Listed are 7 crystals that contain sulfur together with their formation energy, density and volume per atom. The numbers come from calculations with MACE-MPA-0, run in MACE. Unlike the other columns, the mean atomic mass comes from the formula alone and needs no calculation.

| crystal | structure | formation energy (eV/atom) | density (g/cm³) | mean atomic mass (u) | volume per atom (Å³) |
|---|---|---|---|---|---|
| CaSnSO2 | P4/mmm | -1.6311 | 4.3 | 44.6 | 17.094 |
| Ag2As2Te3S3 | Cm | 0.0034 | 4.7 | 84.5 | 30.133 |
| Zn4Te2SeS | P2/m | -0.3028 | 6.3 | 78.5 | 20.788 |
| ZrHf2GeS8 | R3m | -0.9655 | 5.6 | 64.8 | 19.330 |
| Zr2HfTiS8 | C2/m | -1.4499 | 4.0 | 55.4 | 22.966 |
| Na2Li2SO | R3m | -1.2271 | 1.9 | 18.0 | 15.988 |
| Zn5CdSe3S3 | P3m1 | -0.7264 | 4.7 | 64.4 | 22.960 |

At 0.0034 eV/atom, Ag2As2Te3S3 tops the table in formation energy, while CaSnSO2 sits at the bottom with -1.6311 eV/atom. The mean atomic mass mostly follows the formation energy. Crystals whose formation energy is higher generally show a higher mean atomic mass. Na2Li2SO runs against this trend. Its formation energy is higher than that of CaSnSO2 (-1.2271 eV/atom against -1.6311 eV/atom), yet its mean atomic mass is lower (18.0 u against 44.6 u).